On the band gap and volume per atom of crystals that contain hafnium

The following table holds calculated band gap and volume per atom for 18 crystals that contain hafnium. The calculations used LDA and were run in the unnamed code.

```
crystal            band gap (eV)  volume per atom (Å³)
Hf2Sn2Pb3C3 (R3m)            0.0                20.331
Hf2CS2 (I4/mmm)              0.0                19.395
HfAl3 (I4/mmm)               0.0                16.297
HfC (P3m1)                   0.6                15.013
BaSrZrHfO6 (Pmmm)            3.4                13.868
BaSrHf2O6 (R3m)              3.7                13.753
BaCaHf2O6 (P4mm)             3.4                13.720
Sr2HfSnO6 (C2/m)             4.4                12.979
SrCaHf2O6 (I-42m)            4.1                12.736
ZrHfO4 (Cmmm)                3.7                12.310
HfC (rock salt)              0.0                11.950
Hf3W3C5N (P31m)              0.0                11.009
Hf3SnO8 (P-4m2)              2.7                10.790
HfWCN (P31m)                 0.0                10.789
Zr3HfO8 (P4/mmm)             3.3                10.541
ZrHfO4 (P4/mmm)              3.3                10.502
Hf3GeO8 (P-4m2)              1.2                10.435
HfTi3N4 (Cmmm)               0.0                 9.644
```

The volume per atom does not follow the band gap in any recognisable way within this table.

As a rule, LDA underestimates band gaps relative to measurement. Volumes calculated with LDA tend to fall a little below measured ones, so the densities come out slightly high.